## Crystals that contain cobalt: density of states near the Fermi level and maximum atomic spin moment

The density of states near the Fermi level and maximum atomic spin moment were calculated for 8 crystals that contain cobalt. The method is revPBE. The program is GPAW 26.7.0. All structures had been relaxed with PBE first. That is a different method from the one used here.

| crystal | structure | DOS within 0.2 eV of the Fermi level (states/eV per atom) | max. spin moment of an atom (μB) |
|---|---|---|---|
| MnCoPd2 | Pmmm | 0.805 | 3.6 |
| Fe3Co3Pt2 | P-4m2 | 0.959 | 2.8 |
| InFe2Co | P4/mmm | 0.814 | 2.5 |
| GaFe2Co | P4/mmm | 0.718 | 2.5 |
| AlFe2Co | P4/mmm | 0.810 | 2.4 |
| CoNiO2 | R-3m | 0.652 | 2.4 |
| CoF3 | R-3c | 0.804 | 1.9 |
| Co2AgIr | P3m1 | 0.860 | 1.8 |

The maximum atomic spin moment and the density of states near the Fermi level show no clear relation in this table. Consider AlFe2Co 0.810 states/eV per atom, GaFe2Co 0.718 states/eV per atom, InFe2Co 0.814 states/eV per atom. One element goes down a group from each crystal to the next. The density of states near the Fermi level does not change in one direction. The largest value of the density of states near the Fermi level is 0.959 states/eV per atom, for Fe3Co3Pt2. The smallest is 0.652 states/eV per atom, for CoNiO2.